Maximum zone-centre phonon frequency without LO shift and mean nearest-neighbour distance across crystals that contain sulfur

I ran r2SCAN calculations in the unnamed code on 14 crystals that contain sulfur, and the table below collects their maximum zone-centre phonon frequency without LO shift and mean nearest-neighbour distance.

```
crystal     structure  max. phonon at Γ, no LO shift (cm⁻¹)  mean nearest-neighbour distance (Å)
ZnS         rock salt                                  82.7                                2.531
Pb3TeS2         P-3m1                                 222.2                                3.044
ZrS         rock salt                                 242.2                                2.612
Cd2TeS           P3m1                                 255.2                                2.622
HgS          wurtzite                                 282.2                                2.565
InAuS2          I-42d                                 312.3                                2.498
ZnHgSeS          P3m1                                 313.7                                2.460
Zn3CdS4          Pmm2                                 333.6                                2.360
KMg2GaS4        I-42m                                 360.0                                2.421
ZnCuAgGeS4        I-4                                 365.6                                2.304
YCuS2            Pnma                                 371.7                                2.383
Zn3BeS4         P-43m                                 489.9                                2.213
BeAg2SnS4         I-4                                 504.4                                2.267
CoSO4            Cmcm                                1217.6                                1.565
```

The mean nearest-neighbour distance is largest for Pb3TeS2 and smallest for CoSO4, at 3.044 Å and 1.565 Å respectively. Where the maximum zone-centre phonon frequency without LO shift is higher, the mean nearest-neighbour distance is usually smaller. I note an exception in Cd2TeS and ZnS. The maximum zone-centre phonon frequency without LO shift is 255.2 cm⁻¹ for Cd2TeS and 82.7 cm⁻¹ for ZnS, and the mean nearest-neighbour distance is 2.622 Å and 2.531 Å, so the mean nearest-neighbour distance of Cd2TeS is larger.